**Results for films with (010) faces: electron affinity and band gap**

The calculations used PBEsol as implemented in Quantum ESPRESSO 7.5. They were carried out for 17 films with (010) faces. The table gives the resulting electron affinity and band gap.

| crystal | crystal structure | film | electron affinity (eV) | band gap (eV) |
|---|---|---|---|---|
| Mg2SnO4(010) | Pbam | 14.7 Å | 3.7 | 3.03 |
| Ga3In2As3P2(010) | Imm2 | 4.1 Å | 3.8 | 1.13 |
| PbF2(010) | Pnma | 9.6 Å | 1.9 | 4.18 |
| Mg2ZnHgSe4(010) | Cm | 4.2 Å | 3.7 | 2.32 |
| AlGaInN3(010) | Cm | 9.8 Å | 4.1 | 1.24 |
| ZnCd3Te4(010) | Cm | 6.8 Å | 3.5 | 1.92 |
| YIn2Cu3O6(010) | C2/m | 10.1 Å | 3.8 | 0.85 |
| YAl2GaN4(010) | C2/m | 6.1 Å | 2.8 | 1.03 |
| Hg2SeS(010) | Cm | 4.3 Å | 4.1 | 1.42 |
| AlIn4Sb3As2(010) | Cm | 6.7 Å | 4.6 | 0.20 |
| Al3Ga3Sb2As3P(010) | Cm | 12.3 Å | 4.2 | 0.72 |
| TaAlO4(010) | Pbcn | 16.9 Å | 3.8 | 3.28 |
| Si4GeSn(010) | Cm | 6.0 Å, H-capped | 3.4 | 1.39 |
| Al2Ga3AsP4(010) | Cm | 3.9 Å | 3.8 | 1.85 |
| Al2B3P5(010) | Cm | 6.8 Å | 4.8 | 0.70 |
| Rb2K3Cl5(010) | C2/m | 5.3 Å | 1.3 | 4.30 |
| Al2BAs3(010) | Imm2 | 17.1 Å | 4.2 | 0.42 |

Where the band gap is larger, the electron affinity is mostly smaller. Compare TaAlO4(010) with YAl2GaN4(010). TaAlO4(010) has the larger band gap of the two, 3.28 eV against 1.03 eV. Its electron affinity is still larger, 3.8 eV against 2.8 eV. This pair is an exception. Rb2K3Cl5(010) has the largest band gap of the table, 4.30 eV. AlIn4Sb3As2(010) has the smallest, 0.20 eV.